Computed volume per atom and band gap for crystals that contain cadmium

With r2SCAN in the unnamed code, the volume per atom and band gap were calculated for 8 crystals that contain cadmium, and the table collects the results.

| crystal | volume per atom (Å³) | band gap (eV) |
|---|---|---|
| Cd4Te3Se (P-43m) | 33.6 | 1.02 |
| BaCd2Sb2 (P-3m1) | 32.8 | 0.22 |
| Zn3CdTe4 (P-43m) | 30.2 | 1.54 |
| ZnCdSe2 (Pmn2_1) | 25.6 | 1.33 |
| Zn4CdTeSe4 (R3m) | 25.0 | 0.24 |
| CdGe2SnP4 (I-4) | 23.0 | 0.00 |
| CdCu2SnSe2S2 (Fmm2) | 22.8 | 0.19 |
| Cd3SiS (P3m1) | 21.6 | 0.00 |

Where the band gap is larger, the volume per atom is mostly larger too. An exception is Zn3CdTe4: its band gap is larger than that of Cd4Te3Se (1.54 eV against 1.02 eV), yet its volume per atom is smaller (30.2 Å³ against 33.6 Å³).

Also contrary to the tendency, ZnCdSe2 has a larger band gap than BaCd2Sb2, 1.33 eV compared with 0.22 eV, while its volume per atom, at 25.6 Å³, is smaller than the 32.8 Å³ found for BaCd2Sb2. For the 3 crystals that contain tellurium, the volume per atom averages 29.6 Å³. The remaining crystals average 25.2 Å³. At the extremes of volume per atom stand Cd4Te3Se with 33.6 Å³ and Cd3SiS with 21.6 Å³.